## Calculated distance to the site's neighbours, change in volume per atom and substitution energy of point defects in crystals that contain bismuth

Here we compare 7 point defects in crystals that contain bismuth by their distance to the site's neighbours, change in volume per atom and substitution energy. The values are not measured but calculated, with PBE in VASP.

| crystal | crystal structure | defect | mean distance to neighbours (Å) | change in volume (%) | substitution energy (eV) |
|---|---|---|---|---|---|
| NaBiO3 | R-3 | Mg-doped, cell of 30 atoms | 2.21 | -2.584 | -1.98 |
| RuBiO3 | R3c | Cd-doped, cell of 30 atoms | 2.51 | -0.409 | -0.06 |
| AlGaBiSb | P3m1 | Zn-doped, +0.75% biaxial strain in the (0001) plane, cell of 36 atoms | 2.71 | -0.044 | 0.28 |
| MgSnBi2 | R3m | Ga-doped, cell of 28 atoms | 2.86 | -0.537 | 0.24 |
| PdBi | NiAs type | Pb-doped, cell of 32 atoms | 2.89 | -0.106 | 0.15 |
| Y2Pt2BiSb | R3m | Pb-doped, cell of 24 atoms | 2.92 | 0.812 | 0.97 |
| Ca3Ag3BiP2 | P-6 | Ge-doped, cell of 27 atoms | 2.96 | 1.007 | 1.19 |

Crystals with a higher substitution energy mostly have a larger change in volume per atom as well. An exception is Ga-doped MgSnBi2: its substitution energy is higher than that of Cd-doped RuBiO3 (0.24 eV against -0.06 eV), yet its change in volume per atom is smaller (-0.537 % against -0.409 %). The largest change in volume per atom in the table belongs to Ge-doped Ca3Ag3BiP2, at 1.007 %, and the smallest to Mg-doped NaBiO3, at -2.584 %.

These are neutral defects, and the energies quoted assume that atoms are exchanged with the pure elements.